### Calculated values: density of states near the Fermi level, substitution energy, change in volume per atom and distance to the site's neighbours of point defects in crystals that contain zirconium

The table below lists the density of states near the Fermi level, substitution energy, change in volume per atom and distance to the site's neighbours of 14 point defects in crystals that contain zirconium, calculated with PBE in VASP.

| crystal | crystal structure | defect | DOS within 0.4 eV of the Fermi level (states/eV per atom) | substitution energy (eV) | change in volume (%) | mean distance to neighbours (Å) |
|---|---|---|---|---|---|---|
| ZrWC | P3m1 | Mo-doped, cell of 27 atoms | 0.511 | 0.80 | -1.6 | 2.182 |
| ZrMoN2 | P-6m2 | Cl-doped, cell of 36 atoms | 0.484 | 3.37 | 5.2 | 2.593 |
| Zr4Pt3RuSi4 | Pm | As-doped, cell of 24 atoms | 0.471 | 0.36 | 0.6 | 2.718 |
| Zr3Cu4Si2 | P-62m | As-doped, cell of 27 atoms | 0.420 | -0.22 | 0.4 | 2.532 |
| Zr2TiN3 | I4/mmm | Bi-doped, cell of 30 atoms | 0.379 | 7.46 | 2.9 | 2.386 |
| ZrHf2TiN4 | P2/m | Sn-doped, cell of 32 atoms | 0.375 | 6.25 | 3.1 | 2.355 |
| Zr2HfCN2 | P3m1 | V-doped, cell of 24 atoms | 0.337 | 1.94 | -1.7 | 2.266 |
| ScZr3N4 | Pm-3m | O-doped, cell of 32 atoms | 0.309 | -1.68 | 0.1 | 2.353 |
| ZrTi2VC4 | Pmmm | Mn-doped, cell of 32 atoms | 0.304 | 1.67 | -0.1 | 2.142 |
| ZrNbC2 | P4/mmm | Pb-doped, cell of 32 atoms | 0.304 | 8.08 | 1.5 | 2.373 |
| ZrSnTe | P4/nmm | Pb-doped, cell of 24 atoms | 0.272 | 2.22 | 3.3 | 3.242 |
| Zr2CN | P-3m1 | P-doped, cell of 36 atoms | 0.266 | 0.41 | 2.1 | 2.487 |
| ZrHf3C4 | R-3m | Nb-doped, cell of 32 atoms | 0.162 | 0.58 | -0.8 | 2.287 |
| ZrHfC2 | R-3m | Ti-doped, cell of 28 atoms | 0.158 | 0.64 | -1.2 | 2.281 |

In most cases, a crystal with a larger change in volume per atom than another also has the larger distance to the site's neighbours of the two. Against this tendency, the distance to the site's neighbours of Sn-doped ZrHf2TiN4 is smaller than that of As-doped Zr4Pt3RuSi4, 2.355 Å as opposed to 2.718 Å, even though Sn-doped ZrHf2TiN4 has the larger change in volume per atom of the two (3.1 % as opposed to 0.6 %). Taken as a group, the 7 crystals that contain carbon average -0.3 % in change in volume per atom. The others average 2.2 %.

Defect energies here are for neutral defects, with atoms exchanged with the pure elements.